# Distance to the site's neighbours and change in volume per atom of point defects in crystals that contain magnesium: calculated values

For 12 point defects in crystals that contain magnesium I computed the distance to the site's neighbours and change in volume per atom with r2SCAN in VASP. The table gives the results.

| crystal | crystal structure | defect | mean distance to neighbours (Å) | change in volume (%) |
|---|---|---|---|---|
| MgAl2C2 | P-3m1 | Ag-doped, cell of 45 atoms | 2.69 | 0.970 |
| MgCr5Se8 | F-43m | Mo-doped, cell of 28 atoms | 2.49 | 0.924 |
| Mg4HgS5 | R3m | P-doped, cell of 30 atoms | 2.46 | -0.033 |
| MgCdHgTe3 | P3m1 | Al-doped, cell of 36 atoms | 2.65 | -0.164 |
| SrMg2Sb2 | P-3m1 | Ag-doped, cell of 30 atoms | 2.89 | -0.639 |
| MgTe | wurtzite | As-doped, cell of 36 atoms | 2.62 | -1.068 |
| MgZnCdO3 | Cm | 25% Ag | 2.19 | -1.097 |
| Mg2SiSnO6 | R3 | Ti-doped, cell of 40 atoms | 1.98 | -1.182 |
| Mg2Sc | P6_3/mmc | 6.25% Al | 3.17 | -1.516 |
| CaMg2Bi2 | P-3m1 | Ge-doped, cell of 30 atoms | 2.89 | -1.788 |
| Ba2MgGa7 | P-4m2 | 25% La | 3.48 | -2.539 |
| MgZn3Cd4O8 | Pm | 25% Ga | 1.91 | -3.168 |

Knowing the change in volume per atom of a crystal here says little about its distance to the site's neighbours. The distance to the site's neighbours ranges from 1.91 Å for MgZn3Cd4O8 with 25% Ga to 3.48 Å for Ba2MgGa7 with 25% La. The mean distance to the site's neighbours is 2.03 Å for the 3 crystals that contain oxygen and 2.82 Å for the remaining ones.